Computed maximum atomic spin moment, mean nearest-neighbour distance and band gap for crystals that contain oxygen

For 10 crystals that contain oxygen, the maximum atomic spin moment, mean nearest-neighbour distance and band gap were calculated with r2SCAN using the unnamed code. The results are tabulated below.

\begin{tabular}{lrrr}
\hline
crystal & max. spin moment of an atom (μB) & mean nearest-neighbour distance (Å) & band gap (eV) \\
\hline
NaGdO2 (I4\_1/amd) & 6.9 & 2.3296 & 4.044 \\
Sr3Zr2RuO9 (P-3m1) & 1.1 & 2.1792 & 0.000 \\
LaTiO3 (P3m1) & 0.7 & 2.1664 & 0.000 \\
Nd2CuO4 (I4/mmm) & 2.8 & 2.1647 & 0.000 \\
Sr3Ti2RuO9 (P-3m1) & 1.1 & 2.1138 & 0.000 \\
MgCd2CoO4 (Cm) & 2.4 & 2.0335 & 0.000 \\
Fe2CoO4 (spinel) & 3.9 & 1.9863 & 0.470 \\
DyTaO4 (P2/c) & 4.9 & 1.9765 & 1.355 \\
BaCaRuBO6 (F-43m) & 1.6 & 1.9732 & 0.254 \\
MnO2 (P4\_2nm) & 2.4 & 1.8610 & 1.131 \\
\hline
\end{tabular}

Crystals with a larger maximum atomic spin moment mostly had a larger band gap as well. Nd2CuO4 and BaCaRuBO6 were one exception. Although Nd2CuO4 had the larger maximum atomic spin moment (2.8 μB, against 1.6 μB for BaCaRuBO6), its band gap of 0.000 eV was smaller than the 0.254 eV of BaCaRuBO6.